## Calculated minimum direct gaps of crystals of space group P3m1 that contain selenium

Calculated values of minimum direct gaps are tabulated for 11 crystals of space group P3m1 that contain selenium. The method is G0W0@PBEsol and the program VASP 6.6.1. The crystal structures had previously been relaxed with PBEsol. The mean atomic mass is fixed by the formula and is not an output of the calculations.

| crystal | minimum direct gap (eV) | mean atomic mass (u) |
|---|---|---|
| BaTiSe3 | 1.36 | 84.42 |
| Zn2TeSe | 1.29 | 84.33 |
| MgZnCdSe3 | 1.85 | 73.17 |
| MgCd3Se2S2 | 1.79 | 72.95 |
| BeCd3Se2S2 | 1.67 | 71.04 |
| ZnBeCdSe3 | 1.99 | 70.62 |
| Zn4TeSeS2 | 1.05 | 66.53 |
| MgZn2Se3 | 2.50 | 65.33 |
| MgCdSeS | 2.82 | 61.94 |
| Zn4SeS3 | 2.67 | 54.58 |
| Mg4TeSeS2 | 2.69 | 45.99 |

On the whole, the minimum direct gap is smaller where the mean atomic mass is higher. The tendency does not hold for MgZnCdSe3 and Zn4TeSeS2. Although MgZnCdSe3 has the higher mean atomic mass of the two (73.17 u, 66.53 u), its minimum direct gap of 1.85 eV is larger than the 1.05 eV of Zn4TeSeS2. Averaged over the 5 crystals that contain magnesium, the minimum direct gap is 2.33 eV, against 1.67 eV for the rest.